This table covers 8 crystals of two elements. The columns give volume per atom, density and Fermi velocity, calculated with r2SCAN-L using VASP.

| crystal | structure | volume per atom (Å³) | density (g/cm³) | mean Fermi velocity (×10⁵ m/s) |
|---|---|---|---|---|
| GaSe | P6_3/mmc | 25.26 | 4.89 | 6.8 |
| CaMg3 | Fm-3m | 25.09 | 1.87 | 6.3 |
| PtRu | P4/mmm | 14.68 | 16.75 | 4.5 |
| NbPt | Pmma | 16.45 | 14.53 | 4.1 |
| NiPt | P4/mmm | 13.36 | 15.77 | 3.6 |
| AgRu | CsCl type | 15.62 | 11.11 | 3.3 |
| Ni3Ge | Cu3Au type | 11.23 | 9.19 | 1.4 |
| CdO | CsCl type | 12.37 | 8.62 | 1.4 |

The volume per atom and the Fermi velocity tend to rise together. NbPt and PtRu go against the tendency. The volume per atom is larger for NbPt, at 16.45 Å³ against 14.68 Å³. Its Fermi velocity is still lower, at 4.1 ×10⁵ m/s against 4.5 ×10⁵ m/s.